**Minimum direct gap, shear modulus and transverse speed of sound of crystals of four elements**

The values in the table are computed ones: the minimum direct gap, shear modulus and transverse speed of sound of 11 crystals of four elements, from PBE runs in the unnamed code.

```
crystal     structure  minimum direct gap (eV)  shear modulus (GPa)  transverse speed of sound (km/s)
MgZn3Cd2O6         C2                     0.56                31.72                              2.41
YGaIn2N4           Cm                     0.56                45.02                              2.75
Zn2Cd2SeS3       P3m1                     0.65                21.59                              2.16
K2NaAlAs2        Ibam                     1.24                14.41                              2.29
MgPb2TeSe2       Immm                     1.27                20.51                              1.71
Zn4SiGeO8         I-4                     2.33                42.14                              2.97
TaAlPb2O6       Fm-3m                     2.74                88.71                              3.04
Sr2HfTiO6        Amm2                     3.24                70.84                              3.40
KLaZr2O6       P4/mmm                     3.27                82.80                              3.96
Sr2ZrTiO6        Amm2                     3.28                51.52                              3.21
Ba2SrHf3O9     P4/mmm                     3.84                97.35                              3.52
```

The transverse speed of sound and the minimum direct gap broadly move together here. Where the transverse speed of sound is higher, the minimum direct gap is mostly larger too. Compare YGaIn2N4 with MgPb2TeSe2. Although YGaIn2N4 has a higher transverse speed of sound (2.75 km/s versus 1.71 km/s), its minimum direct gap is smaller (0.56 eV versus 1.27 eV). Of the crystals in the table, 3 contain strontium. Their mean minimum direct gap is 3.45 eV, while the others have a mean of 1.58 eV.